For 15 crystals that contain magnesium, the elastic constant C11, minimum optical phonon frequency and bulk modulus given below were calculated with MACE-MPA-0+D3(BJ) using MACE 0.3.16.

| crystal | C11 (GPa) | min. optical phonon at Γ (cm⁻¹) | bulk modulus (GPa) |
|---|---|---|---|
| Mg2SiGeO6 (R3) | 384.86 | 236.7 | 185.9 |
| Mg3Zn2O5 (R-3m) | 309.90 | 98.0 | 169.0 |
| Mg2SiGeN4 (I-4) | 255.97 | 255.2 | 165.5 |
| Mg4SiSnO8 (F-43m) | 254.48 | 167.2 | 165.9 |
| MgGeN2 (R3m) | 248.85 | 142.7 | 130.6 |
| MgSc2SiO6 (P-6m2) | 218.70 | -62.6 | 174.5 |
| Mg5Zn3Se8 (R3m) | 131.35 | 35.8 | 74.0 |
| MgZnCd2O4 (P3m1) | 131.07 | 33.0 | 102.2 |
| MgAl2Se2S2 (R-3m) | 96.36 | 45.0 | 51.6 |
| MgZn4Te5 (R3m) | 79.32 | 25.1 | 50.0 |
| MgCdSeS (R3m) | 77.91 | 41.7 | 52.1 |
| MgBeHg2S4 (P3m1) | 74.07 | 12.2 | 60.8 |
| MgZn3CdTe5 (R3m) | 72.93 | 22.0 | 47.1 |
| Mg2Hg4Te3Se3 (P3m1) | 59.93 | 15.6 | 40.9 |
| Mg2PbI6 (R3m) | 39.29 | 15.2 | 16.6 |

Crystals with a higher bulk modulus mostly have a higher elastic constant C11 as well. The tendency does not hold for MgSc2SiO6 and Mg2SiGeN4. Although MgSc2SiO6 has the higher bulk modulus, 174.5 GPa compared with 165.5 GPa, its elastic constant C11 of 218.70 GPa is lower than the 255.97 GPa of Mg2SiGeN4. MgBeHg2S4 and MgAl2Se2S2 form a further exception: MgBeHg2S4 has the higher bulk modulus (60.8 GPa against 51.6 GPa), yet its elastic constant C11 of 74.07 GPa is lower than the 96.36 GPa of MgAl2Se2S2. Averaged over the 4 crystals that contain silicon, the bulk modulus is 172.9 GPa. For the remaining crystals the mean is 72.3 GPa. Negative numbers in the phonon table are not real frequencies but imaginary ones. Their presence shows that the crystal is unstable in this form.